### Maximum atomic spin moment and band gap for a set of crystals that contain nickel

This table gathers calculated values of maximum atomic spin moment and band gap for 8 crystals that contain nickel. The calculations used r2SCAN+rVV10 and were run in the unnamed code. The crystal structures were relaxed beforehand with rVV10. We list the mean atomic mass for reference. It follows from the formula. These results do not tell us if every crystal listed can be made. Some exist only on paper.

| crystal | structure | max. spin moment of an atom (μB) | mean atomic mass (u) | band gap (eV) |
|---|---|---|---|---|
| MnNiBr2Cl2 | C2/m | 4.4 | 57.39 | 1.19 |
| NiPS4 | C2/m | 0.9 | 36.32 | 0.00 |
| CdNiCl4 | C2/m | 1.6 | 52.15 | 2.48 |
| VNi3Te8 | C2/m | 1.9 | 103.99 | 0.00 |
| VNiP2S6 | C2 | 2.3 | 36.39 | 0.51 |
| FeNiH4O4 | P2/m | 3.5 | 18.26 | 0.59 |
| NiO | rock salt | 1.7 | 37.35 | 0.95 |
| NiCuH4O4 | P-1 | 1.7 | 19.03 | 1.20 |

The maximum atomic spin moment does not follow the band gap in any obvious way here. MnNiBr2Cl2 and NiCuH4O4 have nearly the same band gap (1.19 eV and 1.20 eV) but clearly different maximum atomic spin moments (4.4 μB and 1.7 μB).